Here you will find 7 films with (110) faces together with their mean nearest-neighbour distance, surface energy and work function. Every value comes from an r2SCAN calculation run in the unnamed plane-wave code.

```
crystal          crystal structure    film  mean nearest-neighbour distance (Å)  surface energy (J/m²)  work function (eV)
Sc2Ta2GaAs(110)               F222   9.1 Å                                2.728                    1.8                3.70
In3AsP2(110)                  P4mm  11.3 Å                                2.578                    0.4                4.36
Al2RhRu(110)                P4/mmm  10.5 Å                                2.550                    2.4                4.76
AlCu8(110)                  I4/mmm  10.8 Å                                2.507                    1.8                4.45
NiCu(110)                   P4/mmm  13.8 Å                                2.448                    2.2                4.88
FeSi(110)                CsCl type  17.4 Å                                2.326                    1.9                4.97
TaNbN2(110)                 Cmc2_1   4.1 Å                                2.071                    2.9                2.95
```

At the upper end of the work function range is FeSi(110), with 4.97 eV. At the lower end is TaNbN2(110), with 2.95 eV. We see no clear connection between work function and mean nearest-neighbour distance across these crystals.